### Tellurium vacancies: calculated outward shift of the neighbours and maximum atomic spin moment

The table lists the outward shift of the neighbours and maximum atomic spin moment of 6 tellurium vacancies, calculated with PBEsol in the unnamed plane-wave code.

```
crystal    crystal structure                                                               defect  mean outward shift of neighbours (Å)  max. spin moment of an atom (μB)
TiTeS                      –                                  Te vacancy, sheet, cell of 35 atoms                                  0.30                               0.2
CsGdCdTe3               Cmcm                           Te vacancy (3-fold site), cell of 35 atoms                                 −0.16                               6.9
ZnCoTe2                P-4m2  Te vacancy, +3% biaxial strain in the (001) plane, cell of 31 atoms                                  0.35                               1.6
Zn3TeO6                   R3                                         Te vacancy, cell of 39 atoms                                  0.23                               0.5
MnTe               NiAs type                                         Te vacancy, cell of 35 atoms                                 −0.63                               3.8
LaNdTe6                    –          Te vacancy (next to 2 Nd and 4 Te), sheet, cell of 31 atoms                                  0.04                               3.2
```

- Of the crystals listed, the Te vacancy in ZnCoTe2 has the largest outward shift of the neighbours (0.35 Å) and the Te vacancy in MnTe the smallest (−0.63 Å).
- Crystals with a larger outward shift of the neighbours mostly have a smaller maximum atomic spin moment.
- The Te vacancy in CsGdCdTe3 and the Te vacancy in MnTe run against this tendency. The outward shift of the neighbours is −0.16 Å for the Te vacancy in CsGdCdTe3 and −0.63 Å for the Te vacancy in MnTe, but the maximum atomic spin moment of the Te vacancy in CsGdCdTe3, 6.9 μB, is larger than that of the Te vacancy in MnTe, 3.8 μB.